Transverse speed of sound, elastic constant C44, density and elastic constant C11 of crystals of space group R3m that contain phosphorus

Here we look at 14 crystals of space group R3m that contain phosphorus. For each one, the table gives the transverse speed of sound, elastic constant C44, density and elastic constant C11, calculated with PET-OMat-S using UPET. It is worth keeping in mind that these calculations do not show whether every crystal here can be made. Some are known only on paper.

| crystal | transverse speed of sound (km/s) | C44 (GPa) | density (g/cm³) | C11 (GPa) |
|---|---|---|---|---|
| Ga4InP5 | 3.2 | 39 | 4.150 | 134 |
| In5As4P | 2.3 | 23 | 5.179 | 91 |
| Ga5As4P | 2.9 | 35 | 4.860 | 123 |
| AlGa4P4N | 3.4 | 43 | 3.935 | 146 |
| AlIn4As2P3 | 2.6 | 27 | 4.575 | 102 |
| BaZrPI | 2.0 | 19 | 5.412 | 75 |
| Al2PN | 4.7 | 55 | 2.701 | 184 |
| Ga7Sb6P | 2.4 | 26 | 5.170 | 90 |
| Al3In2Sb4P | 2.3 | 21 | 4.503 | 79 |
| Al8SbAs2P5 | 3.7 | 36 | 2.960 | 130 |
| AlGa6P4N3 | 3.6 | 51 | 4.332 | 163 |
| Y2MgP2Br2 | 1.9 | 10 | 3.455 | 66 |
| GaIn2B2P5 | 3.1 | 38 | 4.173 | 117 |
| Ga5Sb2P3 | 2.7 | 31 | 4.665 | 104 |

The elastic constant C11 spans a range from 66 GPa for Y2MgP2Br2 up to 184 GPa for Al2PN. These are the lowest and highest values in the table. In this table, a higher elastic constant C11 mostly comes with a higher elastic constant C44. We should read this as a tendency, since not every pair of crystals follows it. We can see an exception when we compare In5As4P with Ga7Sb6P. In5As4P has the higher elastic constant C11 (91 GPa against 90 GPa), and yet its elastic constant C44 of 23 GPa is lower than the 26 GPa of Ga7Sb6P. We can split the table into two groups. The 3 crystals that contain nitrogen have an average elastic constant C11 of 164 GPa, and the other crystals average 101 GPa.